Here we give the volume per atom and formation energy for 8 crystals that contain titanium. These are calculated values, obtained with MACE-MPA-0 in MACE. The mean atomic mass column needs no calculation, since it is fixed by the formula of each crystal.

<table>
<tr><th>crystal</th><th>structure</th><th>mean atomic mass (u)</th><th>volume per atom (Å³)</th><th>formation energy (eV/atom)</th></tr>
<tr><td>HfTi2GeO8</td><td>Pmm2</td><td>39.6</td><td>12.20</td><td>-2.94</td></tr>
<tr><td>Ca2TiTaO6</td><td>Fm-3m</td><td>40.5</td><td>12.44</td><td>-3.12</td></tr>
<tr><td>BaTiO3</td><td>P4mm</td><td>46.6</td><td>13.44</td><td>-3.23</td></tr>
<tr><td>HfTiSn2O8</td><td>I-42m</td><td>49.3</td><td>11.38</td><td>-2.53</td></tr>
<tr><td>TiTaVSi6</td><td>P2</td><td>49.8</td><td>13.78</td><td>-0.50</td></tr>
<tr><td>TiIrO3</td><td>R3c</td><td>57.6</td><td>10.61</td><td>-1.87</td></tr>
<tr><td>TiGe</td><td>Cmcm</td><td>60.2</td><td>16.04</td><td>-0.60</td></tr>
<tr><td>Hf2Ti2CN</td><td>Pm</td><td>79.8</td><td>14.33</td><td>-0.97</td></tr>
</table>

In this set, a higher mean atomic mass generally comes with a higher formation energy, although the relation is not strict. The trend has exceptions. BaTiO3 has a higher mean atomic mass than HfTi2GeO8 (46.6 u against 39.6 u), yet its formation energy, -3.23 eV/atom, is lower than that of HfTi2GeO8, -2.94 eV/atom. BaTiO3 and TiTaVSi6 mark the lower and upper limits of the formation energy, with -3.23 eV/atom and -0.50 eV/atom respectively. HfTiSn2O8 and TiTaVSi6 have nearly the same mean atomic mass (49.3 u and 49.8 u), but their formation energy differs clearly: -2.53 eV/atom against -0.50 eV/atom. Whether all of these crystals can be made is not something calculations of this kind can answer. Some of them exist only on paper.